# Crystals that contain strontium: maximum atomic spin moment and density of states near the Fermi level

For 12 crystals that contain strontium, the table gives maximum atomic spin moment and density of states near the Fermi level. The values come from LDA calculations run in GPAW. The structures used here had earlier been relaxed with PBEsol. The mean atomic mass follows directly from each formula and is not a result of the calculations.

```
crystal             max. spin moment of an atom (μB)  DOS within 0.2 eV of the Fermi level (states/eV per atom)  mean atomic mass (u)
Sr2FeWSe6 (Fm-3m)                              2.765                                                      0.819                 88.88
Sr2FeMoSe6 (Fm-3m)                             2.634                                                      0.942                 80.09
SrHfFe4Ge4 (C2/m)                              1.741                                                      0.711                 78.00
Sr2CrFeSe6 (Fm-3m)                             2.558                                                      0.948                 75.69
SrZrFe4Ge4 (C2/m)                              1.749                                                      0.684                 69.27
SrScFe4Ge4 (C2/m)                              1.037                                                      1.058                 64.65
SrMnSi (P4/nmm)                                1.867                                                      0.788                 56.88
SrMn2P2 (P-3m1)                                1.503                                                      0.769                 51.89
Sr2TiMoO6 (I4/m)                               0.000                                                      0.315                 41.51
SrZrFe2O6 (P4/mmm)                             1.692                                                      0.566                 38.65
Sr2MnFeO6 (P4/mmm)                             2.656                                                      0.363                 38.20
Sr2VMnO6 (P4/mmm)                              2.586                                                      0.223                 37.71
```

Across these crystals, knowing the mean atomic mass says little about the maximum atomic spin moment. A mean maximum atomic spin moment of 2.652 μB holds for the 3 crystals that contain selenium, against 1.648 μB for the rest.